Calculated mean nearest-neighbour distance and band gap of crystals that contain calcium

The table covers 13 crystals that contain calcium. Its columns give the mean nearest-neighbour distance and band gap, as calculated with SCAN in VASP 6.6.1.

```
crystal,structure,mean nearest-neighbour distance (Å),band gap (eV)
CaPt2,cubic Laves,2.824,0.000
CaFe2As2,I4/mmm,2.443,0.000
Ca2ScTaO6,Pmm2,2.022,3.374
CaTiO3,cubic perovskite,2.087,2.312
CaB6,Pm-3m,1.862,0.000
Ca2TiNbO6,P4/mmm,2.095,0.000
Ca2MgSbN,P4/mmm,2.490,0.000
CaClF,P4/nmm,2.547,6.302
CaCl2,Pnnm,2.731,6.073
CaMoO4,I4_1/a,1.885,3.747
BaCaZr2O6,P4/mmm,2.234,3.801
Ca6SiGeN2,Fm-3m,2.592,0.000
Ca2TeSe,R3m,2.895,2.971
```

Knowing the mean nearest-neighbour distance of a crystal in this table says little about its band gap. A similar mean nearest-neighbour distance does not mean a similar band gap. CaB6 and CaMoO4 have a mean nearest-neighbour distance of 1.862 Å and 1.885 Å, but a band gap of 0.000 eV and 3.747 eV. The calculations say nothing about whether every crystal here can be made. Some have so far been described only on paper.